### Crystals that contain lead: minimum direct gap and effective electron mass

This table holds the minimum direct gap and effective electron mass of 9 crystals that contain lead. The numbers come from r2SCAN calculations run in GPAW 26.7.0. No calculation is needed for the mean atomic mass. The formula gives it.

| crystal | structure | mean atomic mass (u) | minimum direct gap (eV) | electron mass (mₑ) |
|---|---|---|---|---|
| WPb2O5 | C2/m | 84.8 | 3.533 | 0.998 |
| CdPbSe2 | P6_3mc | 119.4 | 1.615 | 0.290 |
| MgPb2TeSe2 | Immm | 120.7 | 1.632 | 0.253 |
| CsPbBr3 | cubic perovskite | 116.0 | 1.993 | 0.223 |
| HgPbS2 | R-3m | 118.0 | 1.150 | 0.195 |
| HfPbO3 | P6_3/mmc | 86.7 | 3.441 | 0.477 |
| PbBrCl | Cmmm | 107.5 | 3.210 | 0.340 |
| LaTaPb2O6 | C2/m | 83.0 | 2.385 | 0.377 |
| CsPbIBr2 | P4/mmm | 125.4 | 1.732 | 0.185 |

Crystals with a higher mean atomic mass tend to have a smaller effective electron mass. Take CdPbSe2 and CsPbBr3. The mean atomic mass of CdPbSe2 is higher (119.4 u vs. 116.0 u), but its effective electron mass is larger (0.290 mₑ vs. 0.223 mₑ). This goes against the trend. Of all crystals in the table, WPb2O5 has the largest effective electron mass (0.998 mₑ). CsPbIBr2 has the smallest effective electron mass (0.185 mₑ). Take the 3 crystals that contain oxygen. On average, their effective electron mass is 0.617 mₑ. The other crystals average 0.248 mₑ. These calculations do not show whether all of these crystals can be made. Some exist only on paper.